## Calculated shear modulus, mean nearest-neighbour distance and maximum zone-centre phonon frequency without LO shift for crystals that contain boron

Calculated with PET-OMat-S in UPET 0.3.1: shear modulus, mean nearest-neighbour distance and maximum zone-centre phonon frequency without LO shift for 14 crystals that contain boron.

```
crystal            shear modulus (GPa)  mean nearest-neighbour distance (Å)  max. phonon at Γ, no LO shift (cm⁻¹)
In4BSb5 (R3m)                       17                                 2.70                                 501.2
InB4Sb5 (Cm)                        50                                 2.35                                 549.7
Hf6TaB7 (C2/m)                      79                                 2.37                                 569.8
Al5BP6 (Cm)                         55                                 2.21                                 602.7
Cu2B2SeS3 (C2)                      58                                 2.05                                 630.7
InBAsP (Pmn2_1)                     51                                 2.14                                 655.1
FeCo2NiB4 (Amm2)                   136                                 1.96                                 713.8
AlMo2B2 (Cmmm)                     149                                 2.13                                 726.9
Fe2CoPdB4 (Pm)                     111                                 1.97                                 763.5
Mn2InB2 (Cmmm)                      64                                 2.09                                 882.0
B5P4N (Cm)                         136                                 1.82                                 891.8
AlInFe4B4 (Cmmm)                    80                                 2.03                                 920.7
LaGdB8C4 (I4/mmm)                   81                                 1.77                                1346.5
Y4Sc2InBN8 (Pm)                     52                                 2.06                                1651.6
```

Mean nearest-neighbour distance tends to be smaller where shear modulus is higher. One exception: the shear modulus of Hf6TaB7 is higher than that of Y4Sc2InBN8, 79 GPa against 52 GPa, yet its mean nearest-neighbour distance, 2.37 Å, is larger than 2.06 Å. Of all entries, AlMo2B2 has the highest shear modulus, 149 GPa, and In4BSb5 the lowest shear modulus, 17 GPa. The 6 crystals that contain indium have a mean shear modulus of 52 GPa, the rest 101 GPa.